The table below lists the mean nearest-neighbour distance, formation energy, density of states near the Fermi level and elastic constant C13 of 10 crystals that contain gallium. All values were calculated with PBEsol in Quantum ESPRESSO 7.5.

```
crystal              mean nearest-neighbour distance (Å)  formation energy (eV/atom)  DOS within 0.2 eV of the Fermi level (states/eV per atom)  C13 (GPa)
Ti2GaCu (P4/mmm)                                  2.6790                       −0.32                                                        0.9      122.5
NbGaCo2 (P4/mmm)                                  2.4996                       −0.24                                                        0.7      173.6
TiGa (P4/mmm)                                     2.7730                       −0.53                                                        0.7       97.8
GaHgO2 (P6_3/mmc)                                 2.0858                       −1.21                                                        0.4       59.8
LaGa2 (P6/mmm)                                    2.7431                       −0.72                                                        0.6       40.4
SrGa2H2 (P-3m1)                                   1.8660                       −0.48                                                        0.0       19.4
Sc3Al3Ga2Ni (P-62m)                               2.5994                       −0.71                                                        0.3       66.3
Sc3Al3Ga2Pt (P-62m)                               2.6509                       −0.88                                                        0.3       72.4
Al2GaAsN2 (I-4m2)                                 2.0309                       −0.55                                                        0.2      111.2
Ga2CoRu (P4/mmm)                                  2.5111                       −0.30                                                        0.6      164.1
```

- Of all crystals in the table, NbGaCo2 has the highest elastic constant C13, 173.6 GPa, while SrGa2H2 has the lowest elastic constant C13, 19.4 GPa.
- It can be seen that elastic constant C13 and formation energy mostly rise together: the crystals with a higher elastic constant C13 usually have a higher formation energy.
- An exception to this tendency is formed by Sc3Al3Ga2Pt and SrGa2H2. The elastic constant C13 of Sc3Al3Ga2Pt is higher (72.4 GPa against 19.4 GPa), yet its formation energy (−0.88 eV/atom) is lower than that of SrGa2H2 (−0.48 eV/atom).